# Crystals of space group R3 that contain oxygen: maximum atomic spin moment and band gap

Calculations with SCAN in VASP 6.6.1 supply the maximum atomic spin moment and band gap of 8 crystals of space group R3 that contain oxygen, which the following table sets side by side. The atomic positions and cell shapes are relaxed beforehand with PBE. One column, the mean atomic mass, stands apart: the formula determines it, not the calculations.

```
crystal    mean atomic mass (u)  max. spin moment of an atom (μB)  band gap (eV)
ScRuBi2O6                 66.00                              0.78          0.000
LaRuBi2O6                 75.39                              0.80          0.000
MnFeSb2O6                 45.03                              3.82          0.000
TiFe2BiO6                 46.45                              3.84          0.000
AlFe2BiO6                 44.36                              3.98          1.273
LaFeBi2O6                 70.87                              4.09          1.894
ScFeBi2O6                 61.48                              4.10          1.827
AlFeBi2O6                 59.68                              4.10          1.700
```

Where the band gap is larger, the maximum atomic spin moment tends to be larger too. Compare LaFeBi2O6 with AlFeBi2O6. The band gap is larger for LaFeBi2O6, 1.894 eV against 1.700 eV, and still the maximum atomic spin moment of LaFeBi2O6 is smaller: 4.09 μB against 4.10 μB.